We calculated the net spin moment per atom, work function and density of states near the Fermi level of 6 films that contain iron with MS2, using GPAW. The results are given in the table. Before these calculations, the structures were relaxed with PBEsol.

```
crystal,crystal structure,film,net moment per atom (μB),work function (eV),DOS within 0.2 eV of the Fermi level (states/eV per atom)
Fe2Au(111),–,"7 Å, Fe at the surface",2.19,4.487,1.557
Ta2Fe7(001),–,"13 Å, Ta at the surface",1.67,4.901,0.890
Fe2B(101),I4/mcm,4.8 Å,1.57,4.285,0.629
FeB(001),Pnma,5.9 Å,1.00,4.657,0.474
LaFe2BiP(101),–,"7 Å, Bi at the surface",0.72,4.323,0.483
AlFe(110),CsCl type,10.1 Å,0.66,4.604,0.445
```

The net spin moment per atom and the density of states near the Fermi level tend to rise together. Compare FeB(001) and LaFe2BiP(101). The net spin moment per atom is 1.00 μB for FeB(001) and 0.72 μB for LaFe2BiP(101). The density of states near the Fermi level of FeB(001), 0.474 states/eV per atom, is nevertheless lower than that of LaFe2BiP(101), 0.483 states/eV per atom. The net spin moment per atom is largest for Fe2Au(111) and smallest for AlFe(110).